## Density and volume per atom for crystals that contain nickel

This table holds calculated density and volume per atom for 14 crystals that contain nickel. The method was PW91, and the program was SIESTA. The mean atomic mass was not computed in these runs. It is set by the composition. Volumes from PW91 are usually slightly too large. So the densities are usually slightly too low. Whether each crystal can be made is not known from these calculations. Some are paper structures only.

```
crystal	density (g/cm³)	volume per atom (Å³)	mean atomic mass (u)
Ni2AuSn (P-6m2)	10.634	16.9	108
Ga4NiCu4Au (P4mm)	9.210	14.2	79
Ni2Ge (P6_3/mmc)	8.781	12.0	63
NiSb (NiAs type)	8.374	17.9	90
FeNi (CsCl type)	8.143	11.7	57
Ni2PdPtSi4 (Pm)	7.940	13.9	66
Ni2TeSe (P-3m1)	7.859	17.1	81
CoNi2AuSi4 (Pm)	7.502	13.4	61
TiNi2IrSi4 (Pm)	7.394	13.2	59
Al2NiRu (Cmmm)	6.853	12.9	53
NiSi (Pnma)	5.880	12.3	43
NiCu2O4 (Imma)	5.830	10.2	36
NiRu3Si8 (Cmmm)	5.404	15.0	49
Co3NiSi8 (Cmmm)	4.866	13.1	38
```

A larger volume per atom usually goes with a higher mean atomic mass in this table. The trend fails for NiRu3Si8 against Ni2Ge. Volume per atom: 15.0 Å³ and 12.0 Å³. Mean atomic mass: 49 u and 63 u. The mean atomic mass of NiRu3Si8 is lower despite the larger volume per atom.